# Calculated bulk modulus, transverse speed of sound and linear thermal expansion coefficient at 300 K of crystals that contain silver

Below are 13 crystals that contain silver with their bulk modulus, transverse speed of sound and linear thermal expansion coefficient at 300 K, all computed with PBEsol using Quantum ESPRESSO.

| crystal | structure | bulk modulus (GPa) | transverse speed of sound (km/s) | linear thermal expansion at 300 K (×10⁻⁶/K) |
|---|---|---|---|---|
| Li3Ag | Cu3Au type | 27.4 | 1.9 | 35 |
| LiAg3Br4 | Pm-3m | 46.7 | 1.4 | 31 |
| NaAg3Cl4 | Pm-3m | 48.7 | 1.5 | 31 |
| TlAgSe | Pnma | 54.0 | 1.2 | 25 |
| AgCl | rock salt | 56.5 | 1.2 | 26 |
| Y2TlAg | Heusler | 70.5 | 1.9 | 13 |
| YAlAg2 | Heusler | 95.6 | 1.7 | 16 |
| InAg3 | Cu3Au type | 104.6 | 1.6 | 20 |
| AlAg | R-3m | 104.7 | 2.4 | 18 |
| AlAg | NiAs type | 105.7 | 2.1 | 18 |
| SrAgO2 | P4/mmm | 106.6 | 2.9 | 17 |
| AlAg | WC type | 106.7 | 2.3 | 18 |
| AgPd | P4/mmm | 159.1 | 2.1 | 13 |

On the whole, the bulk modulus is lower for crystals whose linear thermal expansion coefficient at 300 K is larger. An exception: AlAg (WC type) has a larger linear thermal expansion coefficient at 300 K than Y2TlAg (18 ×10⁻⁶/K against 13 ×10⁻⁶/K), yet its bulk modulus is higher (106.7 GPa against 70.5 GPa).